For 10 crystals of three elements, we worked out the density, minimum direct gap and volume per atom. The method was r2SCAN, and the program was VASP. The table shows the values.

| crystal | density (g/cm³) | minimum direct gap (eV) | volume per atom (Å³) |
|---|---|---|---|
| Al2SiO5 (Pnnm) | 3.2 | 5.657 | 10.7 |
| MgSiN2 (Pna2_1) | 3.2 | 5.225 | 10.6 |
| LiGaO2 (Pna2_1) | 4.2 | 3.918 | 10.8 |
| Al6AsN5 (P31m) | 3.6 | 3.504 | 11.9 |
| KTaO3 (Cmmm) | 6.6 | 3.294 | 13.4 |
| ZnSiO3 (R3m) | 5.0 | 3.168 | 9.4 |
| Sc3GaN4 (P2_1/m) | 4.9 | 0.945 | 11.0 |
| RbAuI3 (C2/m) | 5.2 | 0.932 | 42.2 |
| MgGeO3 (Cm) | 4.5 | 0.885 | 10.7 |
| SnPb4S5 (R-3m) | 7.0 | 0.429 | 26.2 |

The mean density is 3.8 g/cm³ for the 3 crystals that contain silicon. It is 5.1 g/cm³ for the other crystals. There is a trend in the table. Crystals with a larger minimum direct gap tend to have a lower density. Compare KTaO3 with MgGeO3. The minimum direct gap is larger for KTaO3 (3.294 eV) than for MgGeO3 (0.885 eV). But the density of KTaO3 (6.6 g/cm³) is higher than that of MgGeO3 (4.5 g/cm³).